We ran r2SCAN calculations in the unnamed code for 8 crystals that contain oxygen. The table shows the resulting band gap and volume per atom.

\begin{tabular}{lrrr}
\hline
crystal & structure & band gap (eV) & volume per atom (Å³) \\
\hline
MgO & zinc blende & 4.336 & 11.883 \\
SnO2 & P6\_422 & 2.615 & 22.730 \\
ZrTiSn2O6 & Pmm2 & 1.811 & 13.818 \\
Ti4In2BO & P-3m1 & 0.000 & 15.355 \\
Sc6In2O & Fm-3m & 0.000 & 20.077 \\
Ti2NbPbO6 & P4/mmm & 0.000 & 11.721 \\
Li3W4O12 & Im-3m & 0.000 & 11.945 \\
BaNaTa2O6 & P4/mmm & 0.000 & 13.029 \\
\hline
\end{tabular}

Of all crystals in the table, SnO2 has the largest volume per atom (22.730 Å³). Ti2NbPbO6 has the smallest volume per atom (11.721 Å³). We find no clear link between volume per atom and band gap in this data.